Sheets that contain selenium: ionisation energy and interlayer binding energy

This table covers ionisation energy and interlayer binding energy for 6 sheets that contain selenium. The numbers come from calculations. They were run in VASP with r2SCAN+D3(BJ).

\begin{tabular}{lrrr}
\hline
crystal & form & ionisation energy (eV) & binding energy of the two layers (J/m²) \\
\hline
SnSe2 & parallel, Se over a deeper Se & 6.303 & 0.28 \\
Bi2TeSe2 & turned 180°, Se over Te & 5.845 & 0.31 \\
GaSe & parallel, Se over Ga & 5.702 & 0.25 \\
BiSbTeSe2 & parallel, Se over Te & 5.626 & 0.32 \\
Sb2TeSe2 & parallel, Se over Se & 5.479 & 0.19 \\
HfTeSe & parallel, Se over Hf & 4.926 & 0.29 \\
\hline
\end{tabular}

There is no clear trend between the ionisation energy and the interlayer binding energy. High and low values are mixed. Among these crystals, SnSe2 has the highest ionisation energy. HfTeSe has the lowest one.